The values of maximum shift of a host atom, defect formation energy and outward shift of the neighbours shown here for 8 point defects in crystals that contain zinc were obtained from calculations with PET-OMAD-S, run in UPET.

| crystal | crystal structure | defect | max. shift of a host atom (Å) | defect formation energy (eV) | mean outward shift of neighbours (Å) |
|---|---|---|---|---|---|
| Mg2ZnS3 | Immm | Zn-on-S antisite (site 2 of 2), cell of 30 atoms | 0.224 | 4.372 | 0.19 |
| CaZnBiF | P4/nmm | Ca-on-Zn antisite, cell of 32 atoms | 0.199 | -0.958 | 0.12 |
| ZrZn2Ga | P4/mmm | Ga vacancy, cell of 31 atoms | 0.033 | 2.378 | -0.02 |
| Li2ZnSi3 | P3m1 | Li-on-Si antisite (next to 3 Li and 4 Si), cell of 24 atoms | 0.523 | 0.316 | -0.13 |
| Zn6TeSe3S2 | P3m1 | S vacancy (site 1 of 2), cell of 35 atoms | 0.731 | 3.655 | -0.22 |
| Zn5Se2S3 | R3m | S vacancy (site 2 of 3), cell of 29 atoms | 0.524 | 3.743 | -0.24 |
| ZnCd3Se4 | P-43m | Se vacancy, cell of 31 atoms | 0.644 | 2.476 | -0.30 |
| Zn6Se5S | P3m1 | Se vacancy (site 5 of 5), cell of 35 atoms | 0.671 | 3.435 | -0.32 |

On the whole, maximum shift of a host atom and outward shift of the neighbours move in opposite directions here: where the maximum shift of a host atom is larger, the outward shift of the neighbours is mostly smaller. A departure from this pattern is seen for the Zn-on-S antisite in Mg2ZnS3 and the Ga vacancy in ZrZn2Ga. Their maximum shifts of a host atom are 0.224 Å and 0.033 Å, so the Zn-on-S antisite in Mg2ZnS3 has the larger maximum shift of a host atom, but the outward shifts of the neighbours are 0.19 Å and -0.02 Å, so the outward shift of the neighbours of the Zn-on-S antisite in Mg2ZnS3 is larger. Of the crystals in the table, 4 contain selenium. Their mean maximum shift of a host atom is 0.643 Å, against 0.245 Å for the others. The defects are neutral, and their energies are for atoms exchanged with the pure elements.